## Films with (100) faces: surface energy and mean nearest-neighbour distance

We calculated the surface energy and mean nearest-neighbour distance of 9 films with (100) faces with PET-MAD-S 1.6, using UPET 0.3.1, and collected the results in the table.

```json
[
  {"crystal": "IrSi(100)", "crystal structure": "Pnma", "film": "8.4 Å", "surface energy (J/m²)": 2.6, "mean nearest-neighbour distance (Å)": 2.36},
  {"crystal": "WMoN2(100)", "crystal structure": "Imm2", "film": "4.3 Å", "surface energy (J/m²)": 2.3, "mean nearest-neighbour distance (Å)": 2.06},
  {"crystal": "GaAlN2(100)", "crystal structure": "Pmn2_1", "film": "7.9 Å", "surface energy (J/m²)": 2.2, "mean nearest-neighbour distance (Å)": 1.85},
  {"crystal": "ZrHfSiGe(100)", "crystal structure": "Pmn2_1", "film": "7.6 Å", "surface energy (J/m²)": 1.8, "mean nearest-neighbour distance (Å)": 2.59},
  {"crystal": "ZnCu2(100)", "crystal structure": "C2/m", "film": "11.8 Å", "surface energy (J/m²)": 1.6, "mean nearest-neighbour distance (Å)": 2.50},
  {"crystal": "BaS2(100)", "crystal structure": "Cmmm", "film": "6.5 Å", "surface energy (J/m²)": 1.0, "mean nearest-neighbour distance (Å)": 2.59},
  {"crystal": "SrSnP(100)", "crystal structure": "P4/nmm", "film": "6.5 Å", "surface energy (J/m²)": 0.8, "mean nearest-neighbour distance (Å)": 2.63},
  {"crystal": "Pb6Te2SeS3(100)", "crystal structure": "C2/m", "film": "6.6 Å", "surface energy (J/m²)": 0.5, "mean nearest-neighbour distance (Å)": 2.80},
  {"crystal": "As2Te3(100)", "crystal structure": "C2/m", "film": "7.0 Å", "surface energy (J/m²)": 0.1, "mean nearest-neighbour distance (Å)": 2.68}
]
```

Start with the extremes: the surface energy is highest for IrSi(100), at 2.6 J/m², and lowest for As2Te3(100), at 0.1 J/m². In most cases a crystal with a larger mean nearest-neighbour distance than another has a lower surface energy. An exception is IrSi(100): its mean nearest-neighbour distance is larger than that of GaAlN2(100) (2.36 Å against 1.85 Å), yet its surface energy is higher (2.6 J/m² against 2.2 J/m²).